## Volume per atom and minimum direct gap of crystals that contain aluminium

Listed below are 11 crystals that contain aluminium together with their volume per atom and minimum direct gap. These values were obtained from calculations with PBE+D3 performed in CP2K.

```
crystal           volume per atom (Å³)  minimum direct gap (eV)
K2NaAlF6 (Fm-3m)                 14.02                     6.90
Al2SiO5 (C2/c)                    8.58                     5.66
Al2SiO5 (Cmcm)                    9.37                     5.63
LaAlO3 (Imma)                    11.00                     3.74
AlAgO2 (R-3m)                    11.14                     2.85
GaAl3As4 (I-42m)                 23.26                     1.44
Al3SbP2 (I-4m2)                  23.35                     1.20
Al2Se3 (C2/m)                    22.43                     0.75
Al2InSb3 (P3m1)                  31.79                     0.58
Al4Sb3As (Amm2)                  28.08                     0.47
Al4Sb3P (R3m)                    27.41                     0.27
```

Of the crystals in the table, Al2InSb3 had the largest volume per atom, at 31.79 Å³, and Al2SiO5 (C2/c) the smallest, at 8.58 Å³. A tendency was apparent for the minimum direct gap to be smaller in crystals whose volume per atom was larger. A comparison of K2NaAlF6 and Al2SiO5 (Cmcm) gave a contrary result: K2NaAlF6 had a larger volume per atom (14.02 Å³, against 9.37 Å³ for Al2SiO5 (Cmcm)), but its minimum direct gap was larger (6.90 eV, against 5.63 eV). Al2InSb3 and Al4Sb3P also departed from the tendency: the volume per atom of Al2InSb3 was larger (31.79 Å³ compared with 27.41 Å³), but its minimum direct gap (0.58 eV) was larger than the minimum direct gap of Al4Sb3P (0.27 eV). Among the crystals in the table, 4 contain oxygen. Their mean volume per atom was 10.02 Å³, while that of the others was 24.33 Å³.